Calculated maximum atomic spin moment, density of states near the Fermi level and degree of spin polarisation near the Fermi level of crystals of two elements

For this exercise we take 9 crystals of two elements and tabulate their maximum atomic spin moment, density of states near the Fermi level and degree of spin polarisation near the Fermi level, values that were calculated with PBE using GPAW. The crystal structures used here had been relaxed beforehand with another method, PBEsol.

```
crystal           max. spin moment of an atom (μB)  DOS within 0.2 eV of the Fermi level (states/eV per atom)  degree of spin polarisation (%)
Ni2Pd (Immm)                                 0.752                                                      1.573                             80.7
Ni3Pd (Cmmm)                                 0.779                                                      1.575                             78.7
FeB (Cmcm)                                   1.234                                                      0.781                             51.0
CoRh (P3m1)                                  1.695                                                      1.257                              9.1
MnAs (Pnma)                                  1.715                                                      0.551                             41.0
Fe3Co (P4/mmm)                               2.559                                                      0.649                              9.4
FePd (P4/mmm)                                2.866                                                      0.624                             57.7
FeRh (CsCl type)                             3.069                                                      1.046                             74.5
MnCu3 (Cmmm)                                 3.182                                                      0.460                             29.4
```

As a rule, though not without exceptions, a larger maximum atomic spin moment goes together with a lower density of states near the Fermi level in this table. A case that runs against it is FeRh, whose maximum atomic spin moment of 3.069 μB exceeds the 1.715 μB of MnAs, while its density of states near the Fermi level of 1.046 states/eV per atom is higher than the value for MnAs, 0.551 states/eV per atom. Compare CoRh and MnAs. Their maximum atomic spin moment is almost equal (1.695 μB and 1.715 μB), while the density of states near the Fermi level is 1.257 states/eV per atom for the first and 0.551 states/eV per atom for the second.